Using GPAW at the WC level, we obtained the band gap and ionisation energy of 13 films that contain silicon, as listed below. The crystal structures used here had previously been relaxed with PBEsol.

```
crystal          crystal structure                     film  band gap (eV)  ionisation energy (eV)
SiC2(11-20)                  P-3m1                    4.4 Å           0.17                   4.623
Si2GeN4(010)                P2_1/m                    7.4 Å           0.99                   5.710
SiGe(110)              zinc blende          9.8 Å, H-capped           1.09                   4.410
Si5Sn(010)                    Imm2         11.9 Å, H-capped           0.59                   4.197
Si2Sn(100)                I4_1/amd          8.2 Å, H-capped           0.64                   4.390
Si6SeO11(10-11)                  –  14 Å, Se at the surface           1.26                   5.743
SiGeN2O(001)                  P2_1                    9.6 Å           2.69                   6.365
SiO2(0001)                  P3_221                    9.1 Å           3.78                   8.386
SiSn(100)                     Ama2          6.3 Å, H-capped           1.36                   4.675
Si7C(010)                       Cm                    3.6 Å           0.70                   5.103
SnGeSiC(11-20)                P3m1                    7.4 Å           0.26                   4.597
Si6SO11(10-11)                   –   14 Å, S at the surface           1.14                   6.166
SrAl2Si2(11-20)              P-3m1                    8.4 Å           0.40                   3.645
```

Among the crystals listed, the highest ionisation energy is found for SiO2(0001), at 8.386 eV, while SrAl2Si2(11-20) has the lowest, at 3.645 eV. A larger band gap is, for most entries, accompanied by a higher ionisation energy. One departure from this trend involves Si5Sn(010) and SiC2(11-20): although the band gap of Si5Sn(010) is larger (0.59 eV versus 0.17 eV), its ionisation energy, 4.197 eV, is lower than that of SiC2(11-20), 4.623 eV. For the 4 entries that contain oxygen, the mean ionisation energy is 6.665 eV, against 4.594 eV for the others.